The following table summarises calculated change in volume per atom, distance to the site's neighbours and maximum gap near the Fermi level for 15 point defects in crystals that contain oxygen, obtained with PBEsol in the unnamed plane-wave code.

| crystal | crystal structure | defect | change in volume (%) | mean distance to neighbours (Å) | max. gap near the Fermi level (eV) |
|---|---|---|---|---|---|
| CaZn3O4 | R3m | 6.25% F | 1.95 | 2.18 | 0.979 |
| BaNiO3 | P6_3mc | Pt-doped, cell of 30 atoms | 2.90 | 2.01 | 1.008 |
| InGaZnO4 | R3m | Hf-doped, cell of 49 atoms | 0.66 | 2.11 | 1.211 |
| MgO | rock salt | 6.25% Au | 3.54 | 2.27 | 1.452 |
| HfO2 | rutile | 25% N | 3.24 | 2.16 | 2.051 |
| YGaO3 | P6_3cm | Sn-doped, cell of 30 atoms | 2.85 | 2.12 | 2.308 |
| CaSeO4 | I4_1/a | F-doped, cell of 24 atoms | 2.00 | 2.20 | 2.496 |
| NaTi2BiO6 | R3 | 12.5% Nb | 0.59 | 1.99 | 2.527 |
| CaTiO3 | Pnma | Ta-doped, cell of 40 atoms | 1.33 | 1.97 | 2.605 |
| Ba4Ta2O9 | P6_3/m | Mo-doped, cell of 30 atoms | -0.85 | 1.86 | 2.829 |
| TiZnO3 | R3c | Zr-doped, cell of 40 atoms | 1.81 | 2.02 | 2.936 |
| Mg2SiO4 | P-3m1 | 3.12% N | 0.45 | 1.74 | 3.228 |
| Al2O3 | R3m | Si-doped, cell of 35 atoms | 1.26 | 1.89 | 3.774 |
| SiGeO4 | C2 | 12.5% Al | 1.84 | 1.74 | 3.781 |
| Li2O | Pnma | Se-doped, cell of 48 atoms | 7.98 | 2.34 | 4.869 |

Sorting the crystals by change in volume per atom reveals a general tendency for the distance to the site's neighbours to be larger where the change in volume per atom is larger. The trend does not hold for every pair. For SiGeO4 with 12.5% Al the change in volume per atom is 1.84 %, larger than the 0.59 % of NaTi2BiO6 with 12.5% Nb, but the distance to the site's neighbours of SiGeO4 with 12.5% Al is 1.74 Å, which is smaller than the 1.99 Å found for NaTi2BiO6 with 12.5% Nb.